Using VASP and PBEsol, the reflectance at 589 nm and transverse speed of sound were calculated for 15 crystals that contain arsenic. The results are tabulated below.

| crystal | structure | reflectance at 589 nm (%) | transverse speed of sound (km/s) |
|---|---|---|---|
| ScAg2AsS4 | P2/m | 50.6 | 2.12 |
| Mg2HgAs2 | P3m1 | 49.4 | 1.79 |
| MgAs4 | P2_1/c | 43.3 | 2.39 |
| Mg2SiSnAs4 | I-4 | 43.1 | 2.44 |
| MgAs3P | Pc | 42.0 | 2.59 |
| AlGaSbAs | Pmm2 | 40.6 | 2.69 |
| MgSiAs2 | I-42d | 40.5 | 2.74 |
| GaAs | wurtzite | 40.5 | 2.84 |
| MgAs2P2 | P2_1/c | 39.5 | 2.87 |
| CsZn4AsN2 | P4/mmm | 35.9 | 2.07 |
| Al6As5N | P31m | 33.8 | 3.37 |
| AlAs | wurtzite | 33.8 | 3.21 |
| CuAsN2 | I-42d | 32.5 | 3.31 |
| BAs | zinc blende | 30.5 | 4.95 |
| Ba2TaAsO6 | Fm-3m | 22.2 | 3.22 |

Of all entries, ScAg2AsS4 shows the highest reflectance at 589 nm (50.6 %). At the other end stands Ba2TaAsO6, with 22.2 %. Crystals with a higher reflectance at 589 nm tend to have a lower transverse speed of sound, although the trend is not without exceptions. One departure concerns MgAs3P and CsZn4AsN2. The reflectance at 589 nm is 42.0 % for MgAs3P and 35.9 % for CsZn4AsN2, while the transverse speed of sound is 2.59 km/s and 2.07 km/s respectively, so the transverse speed of sound of MgAs3P is higher despite the higher reflectance at 589 nm. Splitting the table by whether the crystals contain magnesium gives mean reflectances at 589 nm of 43.0 % for those 6 and 35.6 % for the rest.